Crystals of space group P-43m compared by Poisson's ratio, mean nearest-neighbour distance and bulk modulus

Using MACE at the MACE-MPA-0 level, we have calculated the Poisson's ratio, mean nearest-neighbour distance and bulk modulus of 17 crystals of space group P-43m, and the table below sets them side by side.

```
crystal      Poisson's ratio  mean nearest-neighbour distance (Å)  bulk modulus (GPa)
Ta4Fe4Bi3Sb             0.38                               2.5716                 190
AlGa7Pt4                0.41                               2.5913                  93
Y2Mg3Bi4                0.45                               3.0219                  41
TaSi3C4                 0.27                               1.9381                 152
Si7C                    0.29                               2.1245                  81
Nb4Co4SiGe3             0.32                               2.4720                 196
Nb2Cd3P4                0.37                               2.5259                  83
Na3LiBr4                0.43                               2.7023                  15
Sn3P4                   0.26                               2.5629                  41
Ga4Sb3P                 0.28                               2.5135                  53
NbAg3S4                 0.29                               2.4345                  22
Ga3BAs4                 0.28                               2.2912                  72
Al5Ga3Au4               0.35                               2.6303                  91
NbCu3S4                 0.25                               2.3464                  40
In4Sb3P                 0.32                               2.7140                  44
Zr3Ge4Sn                0.47                               2.6642                  54
Hf3TiNi4Si4             0.29                               2.4539                 158
```

The Poisson's ratio is highest for Zr3Ge4Sn, where it reaches 0.47, and lowest for NbCu3S4, where it comes to 0.25. On the whole, crystals with a higher Poisson's ratio also tend to have a larger mean nearest-neighbour distance, although the trend is not without exceptions. The tendency does not hold for Si7C and Sn3P4. With a higher Poisson's ratio (0.29 against 0.26), Si7C still has a smaller mean nearest-neighbour distance (2.1245 Å against 2.5629 Å).